PBE calculations in VASP 6.6.1 supply the density of states near the Fermi level and volume per atom for the 17 crystals of space group P3m1 of this table. Mean atomic masses come from the chemical formulas, not from the calculations.

| crystal | mean atomic mass (u) | DOS within 0.2 eV of the Fermi level (states/eV per atom) | volume per atom (Å³) |
|---|---|---|---|
| Sr2In2SnPb | 122 | 0.31 | 33.9 |
| CuBiTe2 | 132 | 0.32 | 33.7 |
| Ge5Pb3 | 123 | 0.34 | 29.5 |
| SiGeSn2 | 85 | 0.25 | 28.9 |
| Ge3Pb | 106 | 0.17 | 28.7 |
| SrAlCdSi2 | 57 | 0.41 | 24.3 |
| Nb2GeSn | 94 | 0.97 | 20.9 |
| MgCu3Se2S2 | 55 | 0.80 | 20.6 |
| MgCu2SeS2 | 49 | 0.79 | 20.4 |
| Co2Pd2Te2SeS | 87 | 0.79 | 17.8 |
| Al6CoNiRu | 42 | 0.53 | 15.8 |
| PdPtSi | 110 | 0.29 | 15.6 |
| Cr4MoAs4C | 62 | 0.71 | 13.3 |
| CoCuPd | 76 | 1.06 | 13.0 |
| MoSi2C3 | 31 | 0.25 | 11.3 |
| HfTi2MoN4 | 53 | 0.59 | 10.2 |
| TaV2CN2 | 54 | 0.53 | 9.7 |

The volume per atom ranges from 9.7 Å³ for TaV2CN2 to 33.9 Å³ for Sr2In2SnPb. In most cases, a crystal with a higher mean atomic mass also has a larger volume per atom. PdPtSi has a higher mean atomic mass than SrAlCdSi2 (110 u against 57 u). Its volume per atom, at 15.6 Å³, is nevertheless smaller than the 24.3 Å³ of SrAlCdSi2. A mean volume per atom of 30.7 Å³ holds for the 3 crystals that contain lead, and one of 18.2 Å³ for the others. Such calculations leave open whether all of these crystals can be made. Several are known only on paper.